### Computed c-axis lattice thermal conductivity at 300 K and volume per atom of crystals that contain tin

Here are 8 crystals that contain tin with their c-axis lattice thermal conductivity at 300 K and volume per atom, calculated with PET-OMat-S using UPET. Unlike the other columns, the mean atomic mass is simply worked out from the formula.

| crystal | c-axis lattice thermal conductivity at 300 K (W/(m K)) | volume per atom (Å³) | mean atomic mass (u) |
|---|---|---|---|
| ZnSnSb2 (P-4m2) | 9.13 | 32.781 | 107 |
| GeSn (P-6m2) | 4.31 | 30.041 | 96 |
| Cu2ZnSnSe4 (I-4) | 5.62 | 23.880 | 78 |
| HfSnO4 (I4_1md) | 21.27 | 12.692 | 60 |
| Cu2ZnSnS4 (I-4) | 7.54 | 20.343 | 55 |
| Cu2ZnSnS4 (P-42c) | 7.56 | 20.339 | 55 |
| SnO2 (rutile) | 46.31 | 12.627 | 50 |
| GeSnO4 (I4_1md) | 19.44 | 11.224 | 43 |

The highest c-axis lattice thermal conductivity at 300 K belongs to SnO2 (46.31 W/(m K)), while GeSn has the lowest (4.31 W/(m K)). On the whole, the volume per atom falls as the c-axis lattice thermal conductivity at 300 K rises in this table. ZnSnSb2 and Cu2ZnSnSe4 go the other way. The c-axis lattice thermal conductivity at 300 K is 9.13 W/(m K) for ZnSnSb2 and 5.62 W/(m K) for Cu2ZnSnSe4, so higher for ZnSnSb2, but the volume per atom of ZnSnSb2 is larger, 32.781 Å³ against 23.880 Å³. The 3 crystals that contain oxygen have a mean c-axis lattice thermal conductivity at 300 K of 29.01 W/(m K), and the others one of 6.83 W/(m K).